For 7 crystals that contain vanadium, the maximum lasting d-shell moment, Sommerfeld coefficient and quasiparticle mass enhancement given below were computed with w2dynamics at the PBEsol+DMFT level. All calculations were performed on structures previously relaxed at the rev-vdW-DF2 level. The DMFT results are for the paramagnetic state at 600 K.

| crystal | structure | max. lasting moment of a d shell (μB) | Sommerfeld coefficient γ (mJ/(K²·mol of atoms)) | mass enhancement |
|---|---|---|---|---|
| VTe2 | P6_3mc | 0.923 | 5.2 | 1.9 |
| HfVSe4 | P-3m1 | 0.983 | 4.6 | 1.9 |
| VSe2 | R3m | 0.583 | 3.9 | 1.6 |
| VSe2 | CdI2 type | 0.541 | 3.2 | 1.5 |
| VSeS | R-3m | 0.481 | 3.1 | 1.5 |
| VS2 | R3m | 0.443 | 2.9 | 1.4 |
| VMo3S8 | P-6m2 | 0.470 | 1.0 | 1.4 |

The largest maximum lasting d-shell moment in the table, 0.983 μB, belongs to HfVSe4, and the smallest, 0.443 μB, to VS2. A larger maximum lasting d-shell moment is, for the most part, accompanied by a larger quasiparticle mass enhancement.